Maximum zone-centre phonon frequency without LO shift, Poisson's ratio and longitudinal speed of sound across crystals of four elements

Here are maximum zone-centre phonon frequency without LO shift, Poisson's ratio and longitudinal speed of sound for 11 crystals of four elements. None of these are measured. They were calculated with SevenNet-0 in SevenNet 0.13.0.

```json
[
  {"crystal": "Sr2TiN2Cl2", "structure": "I4/mmm", "max. phonon at Γ, no LO shift (cm⁻¹)": 431.90, "Poisson's ratio": 0.229, "longitudinal speed of sound (km/s)": 4.82},
  {"crystal": "Li3LaAsP", "structure": "P3m1", "max. phonon at Γ, no LO shift (cm⁻¹)": 380.61, "Poisson's ratio": 0.267, "longitudinal speed of sound (km/s)": 5.08},
  {"crystal": "BaZr2SnO6", "structure": "Pmm2", "max. phonon at Γ, no LO shift (cm⁻¹)": 636.70, "Poisson's ratio": 0.287, "longitudinal speed of sound (km/s)": 5.69},
  {"crystal": "CsNaBeF4", "structure": "P6_3", "max. phonon at Γ, no LO shift (cm⁻¹)": 810.05, "Poisson's ratio": 0.315, "longitudinal speed of sound (km/s)": 3.41},
  {"crystal": "Ba2SiN2Cl2", "structure": "C2/m", "max. phonon at Γ, no LO shift (cm⁻¹)": 1037.61, "Poisson's ratio": 0.327, "longitudinal speed of sound (km/s)": 3.38},
  {"crystal": "Al2Ga3Sb4As", "structure": "Cm", "max. phonon at Γ, no LO shift (cm⁻¹)": 294.46, "Poisson's ratio": 0.327, "longitudinal speed of sound (km/s)": 3.85},
  {"crystal": "TaNbMoP3", "structure": "R3", "max. phonon at Γ, no LO shift (cm⁻¹)": 298.84, "Poisson's ratio": 0.328, "longitudinal speed of sound (km/s)": 5.86},
  {"crystal": "HgSnCO", "structure": "R3m", "max. phonon at Γ, no LO shift (cm⁻¹)": 629.55, "Poisson's ratio": 0.337, "longitudinal speed of sound (km/s)": 4.37},
  {"crystal": "AlGaCu2O4", "structure": "Pnnm", "max. phonon at Γ, no LO shift (cm⁻¹)": 750.01, "Poisson's ratio": 0.342, "longitudinal speed of sound (km/s)": 6.58},
  {"crystal": "Al4Bi2SbP", "structure": "P3m1", "max. phonon at Γ, no LO shift (cm⁻¹)": 403.96, "Poisson's ratio": 0.345, "longitudinal speed of sound (km/s)": 3.75},
  {"crystal": "ScGaAu2S4", "structure": "P-3m1", "max. phonon at Γ, no LO shift (cm⁻¹)": 358.11, "Poisson's ratio": 0.345, "longitudinal speed of sound (km/s)": 3.67}
]
```

Sorting by Poisson's ratio gives no clear order in maximum zone-centre phonon frequency without LO shift. The two look unrelated in this set. For the 3 crystals that contain gallium, the mean Poisson's ratio comes to 0.338. For all other crystals, it comes to 0.304.